9 point defects in crystals that contain silicon with their distance to the site's neighbours and change in volume per atom, calculated with SevenNet-l3i5 in SevenNet.

```
crystal     crystal structure                      defect  mean distance to neighbours (Å)  change in volume (%)
SiC                    P6_3mc                     16.7% N                            1.903                 -0.88
Si                    diamond   P-doped, cell of 32 atoms                            2.408                 -0.04
FeSi                    P2_13  Mn-doped, cell of 32 atoms                            2.548                  0.15
ZrHfTi2Si8                 Pm  Ta-doped, cell of 24 atoms                            2.747                  0.36
CaAl2Si2                P-3m1                    8.33% Ga                            2.565                  0.71
Si2Ge2SnC                P3m1                      25% Ga                            2.453                  0.78
SiGe3                     R3m  In-doped, cell of 28 atoms                            2.632                  1.65
NiSi                     Pnma                    12.5% Au                            2.656                  5.10
ZrPtSi2                Pmn2_1                      25% As                            2.935                  8.47
```

The largest distance to the site's neighbours belongs to ZrPtSi2 with 25% As at 2.935 Å, the smallest distance to the site's neighbours to SiC with 16.7% N at 1.903 Å. Crystals with a larger change in volume per atom mostly have a larger distance to the site's neighbours. An exception is Si2Ge2SnC with 25% Ga: its change in volume per atom is larger than that of Ta-doped ZrHfTi2Si8 (0.78 % against 0.36 %), yet its distance to the site's neighbours is smaller (2.453 Å against 2.747 Å).